The table below lists 9 crystals that contain potassium with their elastic constant C12, elastic constant C44, minimum optical phonon frequency and Poisson's ratio, all calculated with PET-MAD-S 1.6 in UPET.

| crystal | structure | C12 (GPa) | C44 (GPa) | min. optical phonon at Γ (cm⁻¹) | Poisson's ratio |
|---|---|---|---|---|---|
| KYF4 | R-3m | 51.45 | 28.56 | 91.97 | 0.274 |
| KMg2GaS4 | I-42m | 41.97 | 22.09 | 97.53 | 0.326 |
| KClF2 | R-3m | 23.14 | 13.41 | 101.12 | 0.362 |
| KAgI2 | P-3m1 | 16.23 | 9.59 | 50.38 | 0.351 |
| K4PCl | P-6m2 | 25.99 | 8.71 | 49.83 | 0.307 |
| CsKClF | P4/mmm | 16.13 | 5.62 | -111.07 | 0.292 |
| KYCdN2 | P-4m2 | 56.73 | 5.26 | 59.75 | 0.294 |
| KAgSnF6 | F-43m | 28.36 | 4.64 | -77.28 | 0.400 |
| K4CdSb2 | R-3m | 7.50 | 2.14 | 24.98 | 0.320 |

The elastic constant C44 and the minimum optical phonon frequency mostly move together here. A crystal with a higher elastic constant C44 usually also has a higher minimum optical phonon frequency. The trend does not hold for KYF4 and KClF2. The elastic constant C44 is 28.56 GPa for KYF4 and 13.41 GPa for KClF2, while the minimum optical phonon frequency is 91.97 cm⁻¹ for KYF4, which is lower than the 101.12 cm⁻¹ of KClF2. A further exception shows up for K4PCl and KYCdN2. With 8.71 GPa against 5.26 GPa, K4PCl has the higher elastic constant C44 of the two, while its minimum optical phonon frequency (49.83 cm⁻¹) is lower than that of KYCdN2 (59.75 cm⁻¹). Looking at the minimum optical phonon frequency, KClF2 comes out on top with 101.12 cm⁻¹, and CsKClF comes last with -111.07 cm⁻¹.

A negative entry in the phonon frequencies above marks an imaginary frequency. Where one appears, the structure is not stable as given.